Single layers: mean nearest-neighbour distance, effective hole mass and minimum direct gap

Here we collect 6 single layers. For each one the table gives the mean nearest-neighbour distance, effective hole mass and minimum direct gap, calculated with PBEsol+D3 using SIESTA.

| crystal | mean nearest-neighbour distance (Å) | hole mass (mₑ) | minimum direct gap (eV) |
|---|---|---|---|
| MgPb3I8 | 3.0960 | 1.42 | 2.843 |
| In2TeSe | 2.7367 | 0.22 | 1.246 |
| MgSn3O4 | 2.1167 | 2.87 | 2.745 |
| SnS2 | 2.5872 | 0.44 | 1.763 |
| LiIO4 | 1.8654 | 2.50 | 2.509 |
| SiPbCS | 2.0411 | 0.43 | 0.544 |

Among these crystals, MgPb3I8 has the largest minimum direct gap (2.843 eV) and SiPbCS the smallest (0.544 eV). If you compare pairs of crystals, the one with the larger minimum direct gap mostly also has the larger effective hole mass. Compare MgPb3I8 with MgSn3O4: MgPb3I8 has a larger minimum direct gap (2.843 eV versus 2.745 eV), and still its effective hole mass of 1.42 mₑ is smaller than the 2.87 mₑ of MgSn3O4.